### Computed elastic constant C11, elastic constant C33 and mean nearest-neighbour distance for crystals of space group P4/mmm that contain palladium

Listed below are 6 crystals of space group P4/mmm that contain palladium together with their elastic constant C11, elastic constant C33 and mean nearest-neighbour distance, as calculated with r2SCAN using the unnamed plane-wave code.

```
crystal	C11 (GPa)	C33 (GPa)	mean nearest-neighbour distance (Å)
Mn4Co3Pd	281	266.94	2.50
GaPd5P	251	276.10	2.51
Pd2SiGe	177	116.13	2.62
FeNiPd2	265	256.65	2.64
In4CoPd	138	137.74	2.69
In4CuPd	122	132.91	2.74
```

- The table shows a tendency for the mean nearest-neighbour distance to be smaller in crystals whose elastic constant C11 is higher.
- FeNiPd2 and GaPd5P run against this tendency. FeNiPd2 has the higher elastic constant C11 of the two (265 GPa and 251 GPa), while its mean nearest-neighbour distance is larger (2.64 Å and 2.51 Å).
- The largest mean nearest-neighbour distance in the table belongs to In4CuPd (2.74 Å), the smallest to Mn4Co3Pd (2.50 Å).